Below are 14 crystals of two elements. Their mean nearest-neighbour distance and density were computed at the RPBE level with SIESTA. One column is not a calculated result. The mean atomic mass follows from the formula of each crystal.

```
crystal             mean atomic mass (u)  mean nearest-neighbour distance (Å)  density (g/cm³)
KC8 (Fddd)                          15.0                               1.6364             1.87
TiO2 (P6_222)                       26.6                               1.8290             2.17
SiC (wurtzite)                      20.0                               1.9056             3.11
ZnO (P4_2/mnm)                      40.7                               1.9952             5.03
CoSi (P2_13)                        43.5                               2.3318             6.53
HfC (rock salt)                     95.3                               2.3379            12.38
WS3 (ReO3 type)                     70.0                               2.3601             4.42
GaAs (Pa-3)                         72.3                               2.4897             5.16
TiGe (zinc blende)                  60.2                               2.5725             3.82
Co3Ir (Cmmm)                        92.3                               2.5834            12.45
NiIr (P4/mmm)                      125.5                               2.6203            16.02
CuAu4 (R-3m)                       170.3                               2.8216            15.99
CdTe (wurtzite)                    120.0                               2.8931             5.34
AuPb2 (I4/mcm)                     203.8                               3.1112            12.16
```

Next we compare the mean nearest-neighbour distance with the mean atomic mass. Crystals with a larger mean nearest-neighbour distance mostly have a higher mean atomic mass as well. An exception to the trend: TiGe has a larger mean nearest-neighbour distance than HfC (2.5725 Å against 2.3379 Å), but a lower mean atomic mass (60.2 u against 95.3 u). The largest mean nearest-neighbour distance in the table belongs to AuPb2, at 3.1112 Å. The smallest belongs to KC8, at 1.6364 Å.